For 10 crystals that contain hafnium, the mean nearest-neighbour distance, Debye temperature, longitudinal speed of sound and Poisson's ratio below were calculated with PBE in the unnamed plane-wave code. Calculations of this kind do not establish that all these crystals can be made, and some are known only on paper.

```
crystal                    mean nearest-neighbour distance (Å)  elastic Debye temperature (K)  longitudinal speed of sound (km/s)  Poisson's ratio
Hf4SeS7 (R3m)                                            2.570                            252                                 3.7           0.2212
ZrHfSiGe (Pmma)                                          2.740                            270                                 4.4           0.3503
BaHfS3 (cubic perovskite)                                2.713                            314                                 4.9           0.2643
HfO2 (I4_1/amd)                                          2.074                            335                                 5.5           0.3781
La2ZrHfO7 (Imma)                                         2.172                            479                                 6.3           0.2724
SrHfO3 (P4/mbm)                                          2.202                            494                                 6.1           0.2338
HfVO4 (I4_1md)                                           1.952                            546                                 6.8           0.2935
HfVN2 (Pmmn)                                             2.146                            571                                 6.7           0.2741
CaHfAl2O6 (P4/mmm)                                       1.981                            708                                 7.8           0.2270
HfSi3O8 (P2/m)                                           1.833                            816                                 8.9           0.2414
```

At 2.740 Å, the mean nearest-neighbour distance of ZrHfSiGe is the largest. At 1.833 Å, that of HfSi3O8 is the smallest. Where the mean nearest-neighbour distance is larger, the longitudinal speed of sound tends to be lower. Compare La2ZrHfO7 and HfO2: La2ZrHfO7 has the larger mean nearest-neighbour distance (2.172 Å, 2.074 Å), but the higher longitudinal speed of sound (6.3 km/s, 5.5 km/s).